We calculated the densities of states near the Fermi level of 17 crystals of space group Amm2 with PW91, using FLEUR. The results are summarized in the table. The structures used here come from an earlier relaxation with PBEsol. The mean atomic mass in the table follows from the chemical formula alone.

| crystal | DOS within 0.2 eV of the Fermi level (states/eV per atom) | mean atomic mass (u) |
|---|---|---|
| AgAu2Sn | 0.29 | 155 |
| Ag5AuSn2 | 0.27 | 122 |
| AuPd5Sn2 | 0.37 | 121 |
| Zr2GaBi | 0.37 | 115 |
| In3Cu3Ag4 | 0.28 | 97 |
| Ni5AuSn2 | 0.59 | 91 |
| NiCu3Ag2Sn2 | 0.39 | 88 |
| Zn3GaNi3Bi | 0.47 | 81 |
| TaNiH | 0.67 | 80 |
| TaCrH | 0.59 | 78 |
| NiCu2Sn | 0.43 | 76 |
| Fe6CoPt | 0.63 | 74 |
| NbWSi3Ge | 0.27 | 72 |
| Zn3GaNi3Sb | 0.41 | 70 |
| Fe3Co4Ni | 1.00 | 58 |
| Mg6SnAs | 0.37 | 42 |
| ZrTiSi4 | 0.23 | 42 |

Across these entries, the density of states near the Fermi level and the mean atomic mass vary without an evident pattern between them. At 1.00 states/eV per atom, the density of states near the Fermi level of Fe3Co4Ni is the highest in the set. At the other end is ZrTiSi4, with 0.23 states/eV per atom. Of the crystals listed, 7 contain nickel. Their mean density of states near the Fermi level is 0.57 states/eV per atom, compared with 0.37 states/eV per atom for the others.